Using VASP and PBE+D3(BJ), we calculated the ionisation energy, effective electron mass and minimum direct gap for 10 sheets that contain bromine, and the table shows the results.

| crystal | form | ionisation energy (eV) | electron mass (mₑ) | minimum direct gap (eV) |
|---|---|---|---|---|
| YBr3 | single layer | 7.50 | 1.206 | 4.04 |
| Cd3HgBr3Cl5 | single layer | 7.38 | 0.755 | 2.70 |
| InBr3 | 2 layers | 7.21 | 0.476 | 2.77 |
| BiBr3 | 2 layers | 7.10 | 0.466 | 2.83 |
| GaAgBr4 | 2 layers | 6.01 | 0.504 | 1.26 |
| AgSbBr4 | single layer | 5.99 | 0.438 | 1.44 |
| AuBr | 2 layers | 5.30 | 0.761 | 1.70 |
| NbSe2Br2 | 2 layers | 5.11 | 1.805 | 0.96 |
| CuTeBr | single layer | 5.03 | 1.614 | 0.86 |
| MoTe4Br | 2 layers | 4.87 | 0.387 | 0.90 |

No crystal in the table exceeds the effective electron mass of NbSe2Br2, at 1.805 mₑ, and none falls below that of MoTe4Br, at 0.387 mₑ. In this table, minimum direct gap and effective electron mass show no clear connection.